# Effective electron mass, minimum direct gap, density and volume per atom of selected crystals of space group R-3m

Calculated values of effective electron mass, minimum direct gap, density and volume per atom are tabulated for 7 crystals of space group R-3m. The method is PBE+D3 and the program SIESTA.

| crystal | electron mass (mₑ) | minimum direct gap (eV) | density (g/cm³) | volume per atom (Å³) |
|---|---|---|---|---|
| KLaO2 | 0.823 | 3.824 | 4.690 | 18.589 |
| RbLaO2 | 0.676 | 3.487 | 5.386 | 19.762 |
| LiAlO2 | 0.510 | 6.439 | 3.376 | 8.105 |
| NaLaO2 | 0.450 | 4.384 | 4.974 | 16.182 |
| NaAlO2 | 0.384 | 5.003 | 3.580 | 9.504 |
| KBiO2 | 0.337 | 1.649 | 6.511 | 17.858 |
| MgZnO2 | 0.263 | 2.899 | 5.201 | 9.713 |

The density ranges from 3.376 g/cm³ for LiAlO2 to 6.511 g/cm³ for KBiO2. Where the minimum direct gap is larger, the density is mostly lower. RbLaO2 and MgZnO2 go against this: RbLaO2 has the larger minimum direct gap (3.487 eV against 2.899 eV), yet its density is higher (5.386 g/cm³ against 5.201 g/cm³). The series NaLaO2 4.974 g/cm³, KLaO2 4.690 g/cm³, RbLaO2 5.386 g/cm³ varies one element down a group, yet the density shows no steady trend.